This table summarises the maximum atomic spin moment and density of states near the Fermi level of 10 crystals that contain lanthanum. The values are not measured but were calculated with LAK in VASP. These calculations start from structures that had already been relaxed with PBE. It should be kept in mind that the mean atomic mass is determined by the formula, not by the calculations.

| crystal | max. spin moment of an atom (μB) | mean atomic mass (u) | DOS within 0.2 eV of the Fermi level (states/eV per atom) |
|---|---|---|---|
| La2MoN2O2 (P-6m2) | 1.3 | 61.97 | 0.121 |
| LaFeSO2 (P4/mmm) | 3.8 | 51.76 | 0.259 |
| NaLaRu2O6 (I-42m) | 1.4 | 46.00 | 0.271 |
| LaVSO2 (P4/mmm) | 1.7 | 50.78 | 0.331 |
| LaTiTeO2 (P4/mmm) | 0.5 | 69.28 | 0.352 |
| Ba2LaIrO6 (Fm-3m) | 1.3 | 70.18 | 0.359 |
| LaMnSi2 (Cmcm) | 3.4 | 62.50 | 0.444 |
| LaFeBiO (P4/nmm) | 3.2 | 104.93 | 0.595 |
| LaMnCo (Imma) | 3.4 | 84.26 | 0.641 |
| La2AlCo2As (P4mm) | 1.3 | 82.93 | 0.667 |

Comparing the density of states near the Fermi level with the maximum atomic spin moment across the table reveals no consistent pattern. LaFeSO2 stands at the upper end of the range, with a maximum atomic spin moment of 3.8 μB, and LaTiTeO2 at the lower end, with 0.5 μB.